The values of maximum shift of a host atom, maximum gap near the Fermi level and defect formation energy in this table are calculated, not measured. They come from r2SCAN runs in the unnamed code for 7 zinc interstitials in crystals that contain sulfur.

| crystal | crystal structure | defect | max. shift of a host atom (Å) | max. gap near the Fermi level (eV) | defect formation energy (eV) |
|---|---|---|---|---|---|
| Zn2SeS | P-4m2 | Zn interstitial, cell of 33 atoms | 0.1 | 1.38 | 3.6 |
| ZnCd3S4 | P-42m | Zn interstitial, −0.5% biaxial strain in the (001) plane, cell of 33 atoms | 0.2 | 1.18 | 2.5 |
| Zn5Cd5Te8S2 | Cm | Zn interstitial, cell of 41 atoms | 1.2 | 1.17 | 1.3 |
| MgZn3Hg2S6 | Cm | Zn interstitial, cell of 25 atoms | 1.4 | 1.14 | 1.1 |
| Zn5Be2Se3S4 | R3m | Zn interstitial, cell of 57 atoms | 0.2 | 1.00 | 4.1 |
| MgZnCd2S2O2 | Amm2 | Zn interstitial, cell of 33 atoms | 1.6 | 0.92 | 2.2 |
| ZnHg2TeS2 | Imm2 | Zn interstitial, cell of 31 atoms | 1.6 | 0.31 | 1.1 |

Sorting by maximum shift of a host atom roughly sorts by defect formation energy in the opposite direction. The match is not exact. The Zn interstitial in MgZnCd2S2O2 has a larger maximum shift of a host atom than the Zn interstitial in MgZn3Hg2S6, at 1.6 Å against 1.4 Å. Yet its defect formation energy is higher, at 2.2 eV against 1.1 eV. Only neutral defects are considered. Their energies assume exchange of atoms with the pure elements.